## Table of shear modulus and band gap for crystals of space group C2/m that contain sulfur

The shear modulus and band gap shown here were obtained from PBE calculations in the unnamed code for 10 crystals of space group C2/m that contain sulfur.

| crystal | shear modulus (GPa) | band gap (eV) |
|---|---|---|
| Nb2S5 | 12 | 0.000 |
| NaLi2Bi3S6 | 22 | 1.445 |
| Ca4NbPS8 | 26 | 0.000 |
| Ca4NbAsS8 | 24 | 0.000 |
| Zr2PtSnS8 | 23 | 0.579 |
| Na2LiBi3S6 | 23 | 1.433 |
| Ca4NbBiS8 | 17 | 0.000 |
| Pb6Te2SeS3 | 26 | 0.557 |
| Ba4NbSbS8 | 24 | 0.000 |
| Pb7SeS6 | 30 | 0.479 |

Within this set of crystals, band gap and shear modulus showed no clear connection. Averaged over the 5 crystals that contain niobium, the band gap was 0.000 eV. For the other crystals it was 0.899 eV.